Calculated change in volume per atom and substitution energy across point defects in crystals that contain germanium

Covered here: 9 point defects in crystals that contain germanium, each with its change in volume per atom and substitution energy as calculated by PBE+D3(BJ) in CP2K 2026.2.

| crystal | crystal structure | defect | change in volume (%) | substitution energy (eV) |
|---|---|---|---|---|
| SnGeSiC | R3m | As-doped, cell of 28 atoms | -0.60 | 1.619 |
| Ge3Sn | P3m1 | P-doped, cell of 36 atoms | -0.29 | 0.098 |
| Ge5Sn3 | P3m1 | In-doped, cell of 32 atoms | -0.25 | 0.303 |
| SiGe | P3m1 | As-doped, cell of 36 atoms | 0.19 | 0.621 |
| Ge3C | P3m1 | Bi-doped, cell of 32 atoms | 1.29 | 1.837 |
| Ge | diamond | In-doped, cell of 32 atoms | 1.41 | 0.736 |
| Ge3N4 | I-43d | O-doped, cell of 28 atoms | 2.09 | -0.470 |
| Si3Ge2C | I-4m2 | P-doped, cell of 30 atoms | 3.26 | -2.144 |
| SiGeSn | P3m1 | Bi-doped, cell of 24 atoms | 3.30 | 1.014 |

Values of substitution energy range from -2.144 eV for P-doped Si3Ge2C up to 1.837 eV for Bi-doped Ge3C. Sorted by change in volume per atom, the crystals fall in no recognizable order of substitution energy. P-doped Si3Ge2C and Bi-doped SiGeSn have nearly the same change in volume per atom (3.26 % and 3.30 %) but clearly different substitution energy: -2.144 eV against 1.014 eV. All defects are neutral. Their energies refer to atoms exchanged with the pure elements.